This table contains Fermi velocity and density of states near the Fermi level of 14 crystals of two elements, computed at the PBEsol level with FLEUR. Before these calculations, the structures were relaxed with PBE.

```
crystal,structure,mean Fermi velocity (×10⁵ m/s),DOS within 0.2 eV of the Fermi level (states/eV per atom)
TiNi,CsCl type,3.40,1.387
Ti3Nb,Imm2,2.60,1.302
Ru3Mo,P-6m2,4.66,0.972
AuPt,P4/mmm,4.73,0.841
Fe3Pt,P2/m,3.52,0.751
GaCo,CsCl type,2.49,0.639
Al2Co,CdI2 type,4.55,0.617
GePb,I-4m2,11.22,0.550
NiCu3,I4/mmm,5.42,0.479
InHg,R-3m,11.91,0.442
In3Au,P4/mmm,9.68,0.418
VB2,P6/mmm,4.85,0.413
AlAg,WC type,9.98,0.256
ZrC,rock salt,5.60,0.156
```

Where the density of states near the Fermi level is higher, the Fermi velocity is usually lower. One exception is given by GePb and VB2, with values of density of states near the Fermi level of 0.550 states/eV per atom and 0.413 states/eV per atom and values of Fermi velocity of 11.22 ×10⁵ m/s and 4.85 ×10⁵ m/s. Here the crystal with the higher density of states near the Fermi level, GePb, has the higher Fermi velocity. The Fermi velocity is highest for InHg and lowest for GaCo, with values of 11.91 ×10⁵ m/s and 2.49 ×10⁵ m/s respectively.